Table of crystals that contain gallium with band gaps

Below are 7 crystals that contain gallium. Their band gaps were calculated with LAK. The program was VASP. The structures used here come from an earlier relaxation with PBEsol. Note the difference between the columns. The mean atomic mass follows from the formula, not from the calculations.

```
crystal,band gap (eV),mean atomic mass (u)
Sc4GaInN6 (Cm),1.953,37
Y2Sc2AlGaN6 (C2),1.451,37
AlGaIn6N8 (Cm),1.307,56
GaSn4 (Ccce),0.000,109
Al3Ga2Sb2As3 (R3m),0.318,69
Ga2InBiSb2 (P3m1),0.000,118
AlGa2N3 (Immm),2.330,35
```

Split the table into two groups. The 4 crystals that contain nitrogen have a mean band gap of 1.760 eV. The rest have a mean of 0.106 eV. Compare the band gap with the mean atomic mass. Where the band gap is larger, the mean atomic mass tends to be lower.